**Lattice parameter a, formation energy and band gap of crystals of space group Fm-3m that contain oxygen**

The following table gives the lattice parameter a, formation energy and band gap for 10 crystals of space group Fm-3m that contain oxygen. The values are results of AM05 calculations run in SIESTA.

```
crystal      a (Å)  formation energy (eV/atom)  band gap (eV)
Ba6GeSnO2  10.7883                      −1.493           0.00
Ca6SiSnO2   9.4717                      −1.631           0.00
Ba2LaTaO6   8.6796                      −3.155           3.40
NaLaZr2O6   8.2242                      −3.127           2.55
Ba2ZrTiO6   8.1614                      −3.352           2.30
TiSnPb2O6   8.0444                      −1.834           2.49
Ba2NiMoO6   8.0141                      −2.296           0.52
Ba2TaAlO6   7.9704                      −3.113           3.56
Sr2NiMoO6   7.8360                      −2.303           0.43
Mg2TaAlO6   7.5915                      −2.514           1.69
```

The formation energy ranges from −3.352 eV/atom for Ba2ZrTiO6 to −1.493 eV/atom for Ba6GeSnO2. As a rule, though not without exceptions, a larger band gap is accompanied by a lower formation energy. A counterexample is provided by Ba2TaAlO6 and Ba2ZrTiO6. The former has the larger band gap, 3.56 eV as opposed to 2.30 eV, but the higher formation energy, −3.113 eV/atom as opposed to −3.352 eV/atom. Separating out the 3 crystals that contain tin gives a mean formation energy of −1.653 eV/atom for this subset and −2.837 eV/atom for the others. It should be kept in mind that not every crystal considered here is known to be synthesisable. Some exist only as calculated structures.